Band gaps of crystals of space group Amm2 that contain nitrogen

We calculated the band gaps of 9 crystals of space group Amm2 that contain nitrogen with LDA, running the calculations in GPAW 26.7.0. The table gathers the results. The structures used here were relaxed beforehand with r2SCAN, another method. The mean atomic mass is listed for convenience. It is taken from the formula, not from the calculations.

| crystal | mean atomic mass (u) | band gap (eV) |
|---|---|---|
| Sc3Al2InN6 | 32 | 1.39 |
| Sc3Al2BN6 | 24 | 0.76 |
| SrCa3Zn2N4 | 39 | 0.74 |
| Sc5GaN6 | 32 | 0.66 |
| YSc2In2N5 | 48 | 0.49 |
| Al4As3N | 43 | 0.00 |
| TaVN2 | 65 | 0.00 |
| TaNb4CN4 | 62 | 0.00 |
| TaWMo2N4 | 77 | 0.00 |

If we take only the crystals that contain scandium, there are 4 of them, and their mean band gap is 0.82 eV. The remaining ones come to 0.15 eV. As a rough rule, crystals with a higher mean atomic mass tend to have a smaller band gap. Sc3Al2InN6 and Sc3Al2BN6 run against this tendency. Sc3Al2InN6 has the higher mean atomic mass of the two (32 u and 24 u), while its band gap is larger (1.39 eV and 0.76 eV).

It is common for LDA to give band gaps below the measured values.